### Shear modulus, volume per atom and elastic constant C11 of crystals of space group P4/mmm

13 crystals of space group P4/mmm with their shear modulus, volume per atom and elastic constant C11, calculated with SevenNet-0 in SevenNet.

| crystal | shear modulus (GPa) | volume per atom (Å³) | C11 (GPa) |
|---|---|---|---|
| HfTiN2 | 115 | 10.737 | 444 |
| TaVC2 | 106 | 10.237 | 455 |
| YScN2 | 100 | 13.296 | 322 |
| Sr2HfTiO6 | 97 | 13.285 | 292 |
| KYHf2O6 | 82 | 13.740 | 306 |
| ZrHfB2 | 79 | 14.484 | 258 |
| Al2FeRu | 70 | 12.851 | 185 |
| NaLaZr2O6 | 70 | 14.400 | 286 |
| ZrNbPb2O6 | 58 | 14.437 | 233 |
| AlCo2Mo | 40 | 12.286 | 174 |
| Sr6SeCN2 | 26 | 26.011 | 88 |
| Ag6AuPd | 18 | 17.715 | 116 |
| In2TeSe | 12 | 28.794 | 58 |

On the whole, the higher the elastic constant C11, the higher the shear modulus. For TaVC2 the elastic constant C11 is higher than for HfTiN2 (455 GPa, 444 GPa), but the shear modulus is lower (106 GPa, 115 GPa). Averaged over the 4 crystals that contain hafnium, elastic constant C11 is 325 GPa. The remaining crystals average 213 GPa.